Results for molybdenum vacancies: maximum shift of a host atom, defect formation energy and outward shift of the neighbours

We calculate the maximum shift of a host atom, defect formation energy and outward shift of the neighbours of 9 molybdenum vacancies with PBE+D3(BJ), using GPAW, and collect the values in the table below.

| crystal | crystal structure | defect | max. shift of a host atom (Å) | defect formation energy (eV) | mean outward shift of neighbours (Å) |
|---|---|---|---|---|---|
| W3MoS8 | P-6m2 | Mo vacancy, cell of 47 atoms | 0.028 | 6.916 | −0.02 |
| WMo3S8 | Pmm2 | Mo vacancy (site 1 of 3), cell of 23 atoms | 0.029 | 6.925 | −0.02 |
| WMoS4 | P-6m2 | Mo vacancy, +2% biaxial strain in the (0001) plane, cell of 23 atoms | 0.045 | 6.857 | 0.02 |
| VMoSe2S2 | P-6m2 | Mo vacancy, cell of 23 atoms | 0.047 | 6.841 | 0.02 |
| Ta2Mo2Se7S | P3m1 | Mo vacancy (site 1 of 2), cell of 35 atoms | 0.053 | 5.482 | 0.01 |
| WMoTeS3 | P3m1 | Mo vacancy, cell of 23 atoms | 0.054 | 6.665 | 0.02 |
| Mo2TeSeS2 | P3m1 | Mo vacancy (next to 6 S), cell of 23 atoms | 0.064 | 6.568 | 0.04 |
| Mo4Te2Se3S3 | Pm | Mo vacancy (site 1 of 4), cell of 23 atoms | 0.487 | 5.471 | 0.04 |
| Mo4TeSeS6 | Cm | Mo vacancy (site 4 of 4), cell of 23 atoms | 0.557 | 4.894 | −0.05 |

The table shows a tendency for the maximum shift of a host atom to decrease as the defect formation energy increases. The tendency does not hold between the Mo vacancy in WMo3S8 and the Mo vacancy in W3MoS8: the defect formation energy is 6.925 eV for the Mo vacancy in WMo3S8 and 6.916 eV for the Mo vacancy in W3MoS8, but the maximum shift of a host atom is 0.029 Å for the Mo vacancy in WMo3S8 and 0.028 Å for the Mo vacancy in W3MoS8, so the Mo vacancy in WMo3S8 has the larger maximum shift of a host atom. The Mo vacancy in Ta2Mo2Se7S and the Mo vacancy in Mo4Te2Se3S3 have nearly the same defect formation energy (5.482 eV and 5.471 eV) but clearly different values of the maximum shift of a host atom (0.053 Å and 0.487 Å).